This page collects calculated density of states near the Fermi level, maximum shift of a host atom and outward shift of the neighbours for 15 point defects in crystals that contain silicon. The calculations used PBEsol in VASP.

| crystal | crystal structure | defect | DOS within 0.4 eV of the Fermi level (states/eV per atom) | max. shift of a host atom (Å) | mean outward shift of neighbours (Å) |
|---|---|---|---|---|---|
| Si2GeC | Pm | Ge vacancy (site 2 of 2), cell of 31 atoms | 0.20 | 0.527 | 0.346 |
| CoIrSi4 | P4/mmm | Si-on-Co antisite, cell of 24 atoms | 0.26 | 0.169 | 0.169 |
| ZrCuSi2 | P4/nmm | Zr-on-Cu antisite, cell of 32 atoms | 0.35 | 0.234 | 0.128 |
| ZrCuSiAs | P4/nmm | As-on-Cu antisite, cell of 32 atoms | 0.29 | 0.216 | 0.100 |
| HfPtSi2 | Pmn2_1 | Si-on-Pt antisite, cell of 32 atoms | 0.37 | 0.209 | 0.058 |
| WSiC2 | P3m1 | C vacancy (next to 1 Si and 3 W), cell of 35 atoms | 0.29 | 0.500 | 0.049 |
| CoNiSi4 | R-3m | Co-on-Si antisite (4-fold site), cell of 24 atoms | 0.39 | 0.063 | 0.040 |
| PdPtIr2Si4 | Pm | Pt-on-Pd antisite, cell of 32 atoms | 0.17 | 0.026 | 0.007 |
| TiCoSi | P-62m | Co-on-Ti antisite, cell of 27 atoms | 0.76 | 0.134 | -0.036 |
| Ta5Si3 | I4/mcm | Ta vacancy (11-fold site), cell of 31 atoms | 0.35 | 0.236 | -0.041 |
| Pt8Si3Ge | C2/m | Si vacancy (site 2 of 2), cell of 23 atoms | 0.32 | 0.053 | -0.042 |
| Li2Si | R-3m | Li vacancy (11-fold site), cell of 23 atoms | 0.18 | 0.324 | -0.076 |
| TiNiSi2 | Pmmn | Ti vacancy, cell of 31 atoms | 0.47 | 0.331 | -0.104 |
| Si8GeC3 | P3m1 | Si vacancy (site 8 of 8), cell of 35 atoms | 0.20 | 0.486 | -0.428 |
| NiCuSi | half-Heusler | Cu vacancy, cell of 23 atoms | 0.46 | 0.950 | -0.679 |

In these crystals, outward shift of the neighbours and maximum shift of a host atom do not appear to be related in any clear way. The 3 crystals that contain carbon have a mean maximum shift of a host atom of 0.504 Å. The others average 0.245 Å.